Films with (100) faces, calculated electron affinity and minimum direct gap

The following electron affinity and minimum direct gap of 9 films with (100) faces come from calculations I ran in CP2K with PBE+D3(BJ). I took the structures from an earlier relaxation at the r2SCAN level.

```json
[
  {"crystal": "Mg2Ge3O8(100)", "crystal structure": "C2/m", "film": "4.9 Å", "electron affinity (eV)": 2.104, "minimum direct gap (eV)": 3.09},
  {"crystal": "GaAlN2(100)", "crystal structure": "P-4m2", "film": "11.0 Å", "electron affinity (eV)": 3.550, "minimum direct gap (eV)": 2.29},
  {"crystal": "AlGa2N3(100)", "crystal structure": "Imm2", "film": "6.3 Å", "electron affinity (eV)": 3.793, "minimum direct gap (eV)": 2.05},
  {"crystal": "Al4GaP5(100)", "crystal structure": "Imm2", "film": "7.8 Å", "electron affinity (eV)": 4.223, "minimum direct gap (eV)": 1.50},
  {"crystal": "SrBiClO2(100)", "crystal structure": "Cmcm", "film": "11.4 Å", "electron affinity (eV)": 4.314, "minimum direct gap (eV)": 1.50},
  {"crystal": "AlGa4As5(100)", "crystal structure": "Imm2", "film": "8.1 Å", "electron affinity (eV)": 3.777, "minimum direct gap (eV)": 1.11},
  {"crystal": "BaCdPF(100)", "crystal structure": "P4/nmm", "film": "10.9 Å", "electron affinity (eV)": 2.550, "minimum direct gap (eV)": 1.11},
  {"crystal": "Ca4P2O(100)", "crystal structure": "I4/mmm", "film": "9.0 Å", "electron affinity (eV)": 1.955, "minimum direct gap (eV)": 0.98},
  {"crystal": "AlGa2Sb2As(100)", "crystal structure": "Imm2", "film": "4.3 Å", "electron affinity (eV)": 4.084, "minimum direct gap (eV)": 0.86}
]
```

There is no evident tendency linking minimum direct gap and electron affinity among these entries. Mean electron affinity: 3.885 eV for the 5 crystals that contain gallium, 2.731 eV for the rest. The electron affinity is largest for SrBiClO2(100) and smallest for Ca4P2O(100).